The energy above the bulk and minimum direct gap given here for 14 sheets that contain molybdenum came from PBE+D3(BJ) calculations run in GPAW.

\begin{tabular}{lrrr}
\hline
crystal & form & energy above the bulk (J/m²) & minimum direct gap (eV) \\
\hline
Mo2TeSe3 & single layer & 0.568 & 1.376 \\
NbReMo2S8 & 2 layers & 0.558 & 1.131 \\
WMo2Se4S2 & 2 layers & 0.571 & 1.475 \\
WMoSe3S & single layer & 0.562 & 1.523 \\
W2Mo2Te3S5 & single layer & 0.478 & 1.546 \\
Mo3Te2S4 & single layer & 0.606 & 1.572 \\
W2MoSe2S4 & single layer & 0.552 & 1.734 \\
MoAsBr & single layer & 0.733 & 0.745 \\
Mo2Se3S & single layer & 0.547 & 1.556 \\
WMo2S6 & 3 layers & 0.568 & 0.988 \\
WMo2Se2S4 & single layer & 0.544 & 1.704 \\
MoAsI & single layer & 1.018 & 0.429 \\
MoPBr & single layer & 0.954 & 0.293 \\
TiWMoS6 & 2 layers & 0.583 & 0.228 \\
\hline
\end{tabular}

The minimum direct gap was largest for W2MoSe2S4 and smallest for TiWMoS6, with values of 1.734 eV and 0.228 eV. In most pairs of crystals, the one with the higher energy above the bulk had the smaller minimum direct gap.

Mo3Te2S4 and NbReMo2S8 did not fit this. The energy above the bulk of Mo3Te2S4 was higher (0.606 J/m² against 0.558 J/m²), but its minimum direct gap, 1.572 eV, was larger than the 1.131 eV of NbReMo2S8. NbReMo2S8 and W2MoSe2S4 had nearly the same energy above the bulk (0.558 J/m² and 0.552 J/m²) but clearly different minimum direct gaps (1.131 eV and 1.734 eV). Of the crystals in the table, 6 contain selenium. Their mean minimum direct gap was 1.561 eV, against 0.867 eV for the others.